## Substitution energy and change in volume per atom of oxygen-doped crystals

The following table collects calculated values of the substitution energy and change in volume per atom for 15 oxygen-doped crystals. Each value was obtained with PBEsol, as implemented in VASP.

| crystal | crystal structure | defect | substitution energy (eV) | change in volume (%) |
|---|---|---|---|---|
| In4CN3 | Pm-3m | O-doped, cell of 32 atoms | -6.1 | -0.132 |
| ZrHfTiN3 | Imm2 | O-doped, cell of 30 atoms | -1.5 | 0.188 |
| Ti4BS2N | P-3m1 | O-doped, cell of 32 atoms | -0.9 | 0.275 |
| Si2GeN4 | Cc | O-doped, cell of 28 atoms | 0.6 | 1.208 |
| ZrNb3C4 | R-3m | O-doped, cell of 32 atoms | -3.0 | 0.104 |
| Ti3Nb2N5 | C2/m | O-doped, cell of 30 atoms | -1.5 | 0.394 |
| Sc2AlInN4 | I4/mmm | O-doped, cell of 32 atoms | -2.5 | 0.032 |
| Al2InN3 | P6_3mc | O-doped, cell of 36 atoms | -2.1 | 0.050 |
| V2N | P-31m | O-doped, cell of 27 atoms | -0.7 | 0.192 |
| WMoN2 | Pmm2 | O-doped, cell of 32 atoms | 0.0 | 0.613 |
| Rh6Sn5B2 | P-62m | O-doped, cell of 26 atoms | 1.9 | 0.188 |
| Zr3CN2 | I4/mmm | O-doped, cell of 30 atoms | -1.7 | 0.094 |
| Si5GeN8 | Cc | O-doped, cell of 28 atoms | 1.0 | 1.021 |
| Hf4C3N | R-3m | O-doped, cell of 32 atoms | -3.8 | -0.522 |
| AlGa5As2N4 | P3m1 | O-doped, cell of 36 atoms | -1.2 | 0.635 |

The change in volume per atom ranges from -0.522 % for O-doped Hf4C3N to 1.208 % for O-doped Si2GeN4. In general, the change in volume per atom rises with the substitution energy, though not in every case. The tendency does not hold for O-doped Rh6Sn5B2 and O-doped AlGa5As2N4: O-doped Rh6Sn5B2 has the higher substitution energy, 1.9 eV against -1.2 eV, but a smaller change in volume per atom, 0.188 % against 0.635 %. Averaged over the 4 crystals that contain carbon, the change in volume per atom is -0.114 %. The remaining crystals average 0.436 %.

The defect energies are for neutral defects. They refer to atoms exchanged with the pure elements.